Calculated band gap and volume per atom across crystals that contain scandium

Here we compare 13 crystals that contain scandium by their band gap and volume per atom. Every value comes from an r2SCAN calculation in the unnamed plane-wave code.

| crystal | structure | band gap (eV) | volume per atom (Å³) |
|---|---|---|---|
| Sc2CN | P4/mmm | 0.00 | 12.07 |
| ScAlIn4As2N4 | P3m1 | 0.00 | 18.08 |
| ScCdSi | P-6m2 | 0.00 | 18.84 |
| Y2ScGaN4 | R3m | 0.96 | 12.48 |
| Sc3AlN4 | Amm2 | 2.69 | 13.83 |
| NaSc2HgTe4 | P4/mmm | 0.00 | 27.53 |
| Sc2Al4GaInO12 | P-1 | 3.06 | 10.42 |
| ScB3N4 | P-43m | 3.35 | 7.80 |
| Y2Sc4As3Te3 | P-1 | 0.00 | 24.35 |
| Mg2Sc6N | Fm-3m | 0.00 | 21.18 |
| Y2Sc2Ga3N7 | Imm2 | 1.38 | 11.58 |
| NaScZn4N4 | P2/m | 1.23 | 11.36 |
| ScNbPb2O6 | P4/mmm | 1.79 | 13.44 |

The table shows an opposing tendency: a larger volume per atom usually goes with a smaller band gap. With a volume per atom of 13.83 Å³, Sc3AlN4 outranks Sc2CN at 12.07 Å³. Its band gap, however, comes out larger: 2.69 eV for Sc3AlN4 against 0.00 eV for Sc2CN. On average, the volume per atom comes to 13.55 Å³ for the 8 crystals that contain nitrogen and to 18.92 Å³ for the rest.